# Mean nearest-neighbour distance, maximum atomic spin moment and density of crystals of three elements

We ran rSCAN calculations in VASP 6.6.1 for 7 crystals of three elements. The table shows the resulting mean nearest-neighbour distance, maximum atomic spin moment and density. The mean atomic mass is taken from the formula. It is not a result of the calculations.

| crystal | structure | mean nearest-neighbour distance (Å) | max. spin moment of an atom (μB) | mean atomic mass (u) | density (g/cm³) |
|---|---|---|---|---|---|
| EuNiGe3 | I4mm | 2.503 | 6.4 | 85.7 | 7.77 |
| EuRhGe3 | I4mm | 2.575 | 6.4 | 94.6 | 8.05 |
| Mn3WO6 | R-3 | 1.968 | 4.5 | 44.5 | 6.29 |
| MnPd2Sb | Heusler | 2.787 | 4.2 | 97.4 | 9.71 |
| MnCo2Pb | Heusler | 2.623 | 3.6 | 95.0 | 11.36 |
| MnInCo2 | Heusler | 2.594 | 3.5 | 71.9 | 8.88 |
| TiSbO3 | P4mm | 1.966 | 0.7 | 43.5 | 5.50 |

Of all crystals in the table, MnPd2Sb has the largest mean nearest-neighbour distance (2.787 Å). TiSbO3 has the smallest mean nearest-neighbour distance (1.966 Å). As a rule, a higher density comes with a larger mean nearest-neighbour distance. There may be exceptions. Compare MnCo2Pb (density 11.36 g/cm³, mean nearest-neighbour distance 2.623 Å) with MnPd2Sb (density 9.71 g/cm³, mean nearest-neighbour distance 2.787 Å). MnCo2Pb has the higher density, yet the smaller mean nearest-neighbour distance.